## Table of formation energy, Fermi velocity and minimum optical phonon frequency for crystals of three elements

The table below lists the formation energy, Fermi velocity and minimum optical phonon frequency of 6 crystals of three elements, all calculated with PBEsol in VASP.

```
crystal,formation energy (eV/atom),mean Fermi velocity (×10⁵ m/s),min. optical phonon at Γ (cm⁻¹)
TiPd2Sn (Heusler),-0.639,3.379,89.4
YRuBi (half-Heusler),-0.248,3.267,114.8
AlCuIr (P3m1),-0.208,5.586,95.8
CdPtS2 (P4/mmm),-0.197,8.842,46.6
VGaPt2 (Heusler),-0.394,2.605,49.9
CuIr2W (P4/mmm),-0.110,5.309,105.7
```

The Fermi velocity generally follows the formation energy. Crystals with a higher formation energy mostly show a higher Fermi velocity, even if not all of them do. The trend does not hold for YRuBi and TiPd2Sn. With -0.248 eV/atom against -0.639 eV/atom, YRuBi is the one whose formation energy is higher, but its Fermi velocity is lower (3.267 ×10⁵ m/s against 3.379 ×10⁵ m/s). No crystal in the table exceeds the formation energy of CuIr2W, at -0.110 eV/atom, and none falls below that of TiPd2Sn, at -0.639 eV/atom.